Sulfur-doped crystals: distance to the site's neighbours, density of states near the Fermi level and change in volume per atom

Using PBE in Quantum ESPRESSO, we calculated the distance to the site's neighbours, density of states near the Fermi level and change in volume per atom of 9 sulfur-doped crystals, and the results are listed below.

| crystal | crystal structure | defect | mean distance to neighbours (Å) | DOS within 0.4 eV of the Fermi level (states/eV per atom) | change in volume (%) |
|---|---|---|---|---|---|
| WMoN2 | P3m1 | S-doped, cell of 32 atoms | 2.321 | 0.43 | 2.767 |
| TiN | rock salt | S-doped, cell of 32 atoms | 2.339 | 0.43 | 3.829 |
| Ti3CN2 | P-3m1 | S-doped, cell of 24 atoms | 2.348 | 0.38 | 4.694 |
| TaNb4CN4 | P-6m2 | S-doped, cell of 40 atoms | 2.361 | 0.25 | 2.166 |
| MoN | P6_3mc | S-doped, cell of 32 atoms | 2.369 | 0.43 | 2.760 |
| HfN | NiAs type | S-doped, −3% biaxial strain in the (0001) plane, cell of 36 atoms | 2.382 | 0.30 | 1.706 |
| ZrHf3Ti2N6 | Pm | S-doped, cell of 24 atoms | 2.440 | 0.37 | 4.235 |
| Al2PN | R-3m | S-doped, cell of 28 atoms | 2.459 | 0.20 | 0.593 |
| Hf4C3N | R-3m | S-doped, cell of 32 atoms | 2.463 | 0.21 | 2.154 |

On the whole, distance to the site's neighbours and density of states near the Fermi level pull in opposite directions here: where the distance to the site's neighbours is larger, the density of states near the Fermi level is usually lower. Counterexample: S-doped MoN, distance to the site's neighbours 2.369 Å, density of states near the Fermi level 0.43 states/eV per atom, against S-doped Ti3CN2, distance to the site's neighbours 2.348 Å, density of states near the Fermi level 0.38 states/eV per atom. The distance to the site's neighbours is larger for S-doped MoN, the density of states near the Fermi level higher. Splitting the table, the 3 entries that contain titanium come out at a mean density of states near the Fermi level of 0.39 states/eV per atom, compared with 0.30 states/eV per atom for the remainder.